Calculations with PET-MAD-S 1.6 in UPET 0.3.1 provide the volume per atom and elastic constant C13 of the 17 crystals of space group P3m1 compiled below.

| crystal | volume per atom (Å³) | C13 (GPa) |
|---|---|---|
| LiAlS2 | 19.79 | 20.0 |
| Li6AlPb5 | 21.94 | 23.2 |
| Mg2Zn3CdTe6 | 31.26 | 24.4 |
| AlGa4InAs6 | 23.78 | 27.8 |
| Ga2InBi2P | 29.93 | 29.1 |
| GaIn2As3 | 26.59 | 31.7 |
| Ga2In4Sb3P3 | 28.24 | 32.4 |
| Al2InAs3 | 24.68 | 33.8 |
| Mg2Cd2HgSe5 | 28.06 | 33.8 |
| AlGa2In3P6 | 23.02 | 34.8 |
| Al3SbAsN | 20.12 | 51.8 |
| In2PN | 20.28 | 55.2 |
| InCuAg2 | 17.73 | 62.6 |
| Hf3TiAl2C2 | 15.76 | 65.4 |
| Al12CuAgIr2 | 15.83 | 65.8 |
| Sc3AlIn2N6 | 14.10 | 114.5 |
| TiNbCN | 10.79 | 154.5 |

With 31.26 Å³, Mg2Zn3CdTe6 shows the largest volume per atom of the crystals listed, whereas TiNbCN shows the smallest volume per atom, 10.79 Å³. A higher elastic constant C13 generally goes with a smaller volume per atom in this set. Mg2Cd2HgSe5 and LiAlS2 run counter to this trend. The elastic constant C13 is 33.8 GPa for Mg2Cd2HgSe5 and 20.0 GPa for LiAlS2, whereas the volume per atom is 28.06 Å³ and 19.79 Å³, so that the volume per atom of Mg2Cd2HgSe5 is larger despite its higher elastic constant C13. The mean volume per atom is 16.32 Å³ among the 4 crystals that contain nitrogen and 23.59 Å³ among the remainder.